Here is what I got for 8 calcium vacancies in crystals that contain arsenic. The table lists their outward shift of the neighbours, defect formation energy and maximum shift of a host atom, all calculated with PET-OMat-S in UPET.

| crystal | crystal structure | defect | mean outward shift of neighbours (Å) | defect formation energy (eV) | max. shift of a host atom (Å) |
|---|---|---|---|---|---|
| Ca2Al3As3 | P4mm | Ca vacancy (next to 8 Al and 4 As), cell of 31 atoms | -0.214 | 1.107 | 0.368 |
| CaAgAs | P-62m | Ca vacancy, cell of 26 atoms | -0.033 | 3.284 | 0.093 |
| Ca3In2As4 | Pnnm | Ca vacancy (10-fold site), cell of 35 atoms | -0.016 | 3.724 | 0.263 |
| Ca4In4SbAs3 | R3m | Ca vacancy (site 2 of 2), cell of 23 atoms | -0.008 | 2.620 | 0.240 |
| CaCd2As2 | P-3m1 | Ca vacancy, cell of 29 atoms | 0.000 | 3.789 | 0.060 |
| Ca2AsCl | P3m1 | Ca vacancy (4-fold site), +1.5% biaxial strain in the (0001) plane, cell of 35 atoms | 0.021 | 4.057 | 0.101 |
| Ca4LiGaAs4 | Cm | Ca vacancy (6-fold site), cell of 29 atoms | 0.068 | 4.167 | 0.340 |
| Ca3As2P | P-62m | Ca vacancy (site 2 of 2), cell of 35 atoms | 0.089 | 3.800 | 0.161 |

I see a tendency for a larger outward shift of the neighbours to come with a higher defect formation energy, with a few entries that don't follow it. One case that doesn't fit is the Ca vacancy in Ca4In4SbAs3 compared with the Ca vacancy in CaAgAs. The outward shift of the neighbours of the Ca vacancy in Ca4In4SbAs3 is -0.008 Å and that of the Ca vacancy in CaAgAs is -0.033 Å, but the defect formation energy of the Ca vacancy in Ca4In4SbAs3 (2.620 eV) is lower than the 3.284 eV of the Ca vacancy in CaAgAs. Of all the entries, the Ca vacancy in Ca3As2P comes out with the largest outward shift of the neighbours (0.089 Å), while the smallest outward shift of the neighbours belongs to the Ca vacancy in Ca2Al3As3 (-0.214 Å). These are neutral defects. Their energies are for atoms exchanged with the pure elements.